Below you find the density of states near the Fermi level, maximum atomic spin moment, formation energy and degree of spin polarisation near the Fermi level of 10 crystals that contain silicon. None of these values were measured. They were calculated with PBE in GPAW.

| crystal | DOS within 0.2 eV of the Fermi level (states/eV per atom) | max. spin moment of an atom (μB) | formation energy (eV/atom) | degree of spin polarisation (%) |
|---|---|---|---|---|
| Ru3Si (Fm-3m) | 1.32 | 1.046 | 0.04 | 9 |
| Zr3Co3Si2Ge (P-62m) | 0.68 | 0.325 | -0.75 | 10 |
| Ti3FeSi4 (R3) | 0.66 | 0.961 | -0.46 | 3 |
| Co3RuSi4 (R3) | 0.55 | 0.297 | -0.56 | 51 |
| VInSi2S2 (P4mm) | 0.48 | 0.708 | -0.14 | 45 |
| Hf3MoSi4 (Pm) | 0.48 | 0.430 | -0.63 | 7 |
| CoRuSiGe (P4mm) | 0.46 | 0.772 | -0.28 | 16 |
| CoNiSi2 (Pmm2) | 0.36 | 0.357 | -0.45 | 30 |
| Ba2VSiO6 (P4/mmm) | 0.27 | 0.997 | -2.52 | 100 |
| MnAgSi (half-Heusler) | 0.24 | 3.809 | 0.39 | 69 |

The density of states near the Fermi level is highest for Ru3Si. Its value is 1.32 states/eV per atom. The density of states near the Fermi level is lowest for MnAgSi. Its value is 0.24 states/eV per atom. There is a tendency in the table. Crystals with a higher density of states near the Fermi level generally show a lower degree of spin polarisation near the Fermi level. It holds for most crystals, but not necessarily for all. The trend has exceptions, and Co3RuSi4 and CoRuSiGe are one example. Co3RuSi4 has a higher density of states near the Fermi level than CoRuSiGe (0.55 states/eV per atom versus 0.46 states/eV per atom). Still, the degree of spin polarisation near the Fermi level of Co3RuSi4 is higher (51 % versus 16 %). Let us compare averages. The 3 crystals that contain ruthenium have a mean density of states near the Fermi level of 0.78 states/eV per atom. The rest have a mean density of states near the Fermi level of 0.45 states/eV per atom.